# Computed density of states near the Fermi level, degree of spin polarisation near the Fermi level and maximum atomic spin moment of crystals that contain cobalt

For 13 crystals that contain cobalt we calculated the density of states near the Fermi level, degree of spin polarisation near the Fermi level and maximum atomic spin moment with WC in FLEUR, and the results are gathered in the table below. The crystal structures used here had been relaxed beforehand with PBE.

```
crystal,structure,DOS within 0.2 eV of the Fermi level (states/eV per atom),degree of spin polarisation (%),max. spin moment of an atom (μB)
Co3Ni4Ag,P2/m,1.32,75.1,1.8
Co3Ni4Cu,P2/m,1.27,73.0,1.7
Fe4CoNi2,R-3m,1.17,72.4,2.8
Nb3CoAgMo3,R3,1.16,10.2,0.9
GaFe2Co,Heusler,1.14,58.1,2.2
InCoAu2Sb,P3m1,1.07,64.5,1.6
Fe2CoPd,R3m,0.91,63.7,2.8
CoNiCu2,Pmm2,0.91,54.5,1.7
Fe3Co5,Pmm2,0.89,65.3,2.7
AlCoCu,P3m1,0.88,49.9,1.1
Mn2CoSi,F-43m,0.77,99.2,2.5
LiCoO2,P4/mmm,0.64,51.0,1.9
CrCo2Si,Heusler,0.56,99.0,2.0
```

Knowing the maximum atomic spin moment of a crystal here does not tell you much about its density of states near the Fermi level, since the two are not related in any obvious way. Of all the crystals in the table, Co3Ni4Ag has the highest density of states near the Fermi level at 1.32 states/eV per atom, while CrCo2Si has the lowest at 0.56 states/eV per atom. Splitting the table helps here: the 4 crystals that contain nickel reach a mean density of states near the Fermi level of 1.17 states/eV per atom, and the remaining ones 0.89 states/eV per atom.